### Table: electron affinity, surface energy and ionisation energy of films that contain arsenic

For 7 films that contain arsenic, the electron affinity, surface energy and ionisation energy were calculated with LDA using Quantum ESPRESSO 7.5. The results are tabulated below.

\begin{tabular}{lrrrrr}
\hline
crystal & crystal structure & film & electron affinity (eV) & surface energy (J/m²) & ionisation energy (eV) \\
\hline
K2NiAs2(100) & Cmcm & 6.4 Å & 1.927 & 0.32 & 2.061 \\
Ga2InSbAs2(11-20) & P3m1 & 6.3 Å & 4.915 & 0.68 & 5.000 \\
In3As2P(100) & C2 & 6.3 Å & 4.852 & 0.74 & 5.136 \\
Ga2In2As3P(11-20) & R3m & 10.2 Å & 4.402 & 0.66 & 5.140 \\
GaAl3As4(11-20) & R3m & 10.0 Å & 4.723 & 0.88 & 5.399 \\
CdHgAsI(11-20) & R3m & 6.7 Å & 4.004 & 0.22 & 5.474 \\
GaInAsN(11-20) & R3m & 3.7 Å & 3.894 & 0.66 & 5.625 \\
\hline
\end{tabular}

Ga2InSbAs2(11-20) came out with the largest electron affinity (4.915 eV), while K2NiAs2(100) had the smallest electron affinity (1.927 eV). The table showed a tendency for the electron affinity to be larger in crystals whose surface energy was higher. GaAl3As4(11-20) and Ga2InSbAs2(11-20) were one exception. Although GaAl3As4(11-20) had the higher surface energy (0.88 J/m², against 0.68 J/m² for Ga2InSbAs2(11-20)), its electron affinity of 4.723 eV was smaller than the 4.915 eV of Ga2InSbAs2(11-20). Mean electron affinity: 4.516 eV for the 4 crystals that contain indium, 3.551 eV for the others.